# Data brief on crystals of space group P4/mmm: maximum atomic spin moment and formation energy

The table lists 7 crystals of space group P4/mmm with their maximum atomic spin moment and formation energy. I calculated all values with LDA in SIESTA 5.4.2.

| crystal | max. spin moment of an atom (μB) | formation energy (eV/atom) |
|---|---|---|
| In2CoNi | 0.5 | -0.006 |
| HfTa2Fe | 0.6 | -0.055 |
| Mn2GaNiN | 1.4 | -0.508 |
| NbFeSn2O6 | 2.2 | -2.022 |
| Fe3Co2Ni | 2.7 | 0.056 |
| Ba2NbFeO6 | 3.0 | -3.016 |
| Mn2InAu | 3.3 | 0.242 |

In this table, the formation energy and the maximum atomic spin moment show no clear relation. I find the highest formation energy for Mn2InAu (0.242 eV/atom) and the lowest for Ba2NbFeO6 (-3.016 eV/atom).